# Computed maximum zone-centre phonon frequency without LO shift and density of states near the Fermi level of crystals that contain copper

Below are 10 crystals that contain copper with their maximum zone-centre phonon frequency without LO shift and density of states near the Fermi level. Each value was calculated in Quantum ESPRESSO 7.5 with PBEsol.

| crystal | structure | max. phonon at Γ, no LO shift (cm⁻¹) | DOS within 0.2 eV of the Fermi level (states/eV per atom) |
|---|---|---|---|
| ZnCuO2 | P-4m2 | 514.74 | 0.62 |
| Al3Cu5 | Cmmm | 354.50 | 0.18 |
| CoCu | P4/nmm | 282.02 | 0.94 |
| ZrAlCu2 | Heusler | 265.09 | 0.31 |
| GaCu3 | Cu3Au type | 239.36 | 0.29 |
| CuPd | CsCl type | 224.66 | 1.00 |
| CuAg | P4/mmm | 213.45 | 0.29 |
| NbCu3 | Cu3Au type | 198.71 | 1.74 |
| In2CuAg | P-6m2 | 187.76 | 0.34 |
| CuAu7 | Fm-3m | 170.54 | 0.31 |

Knowing the maximum zone-centre phonon frequency without LO shift of a crystal here does not help predict its density of states near the Fermi level.